The table lists maximum atomic spin moment and band gap for 8 crystals that contain zinc. All values were calculated with r2SCAN in VASP 6.6.1.

| crystal | max. spin moment of an atom (μB) | band gap (eV) |
|---|---|---|
| ZnCr2O4 (spinel) | 2.895 | 2.160 |
| Mg4Zn2CoNiF16 (P-1) | 2.766 | 1.979 |
| MnZn4Se5 (R3m) | 4.421 | 0.933 |
| ZnNi3O4 (Pm-3m) | 1.702 | 0.856 |
| ZnFe3C (Pm-3m) | 2.429 | 0.000 |
| Zn2CdCuO4 (P3m1) | 0.633 | 0.000 |
| Hf2ZnCuO6 (R3) | 0.669 | 0.000 |
| Zn3Cu2O5 (Imm2) | 0.610 | 0.000 |

The mean band gap is 0.000 eV for the 3 crystals that contain copper and 1.186 eV for all others. A tendency is seen: as the band gap rises, the maximum atomic spin moment mostly rises with it. Against this trend, the maximum atomic spin moment of ZnCr2O4 (2.895 μB) is smaller than that of MnZn4Se5 (4.421 μB), even though the band gap of ZnCr2O4 (2.160 eV) is larger than that of MnZn4Se5 (0.933 eV).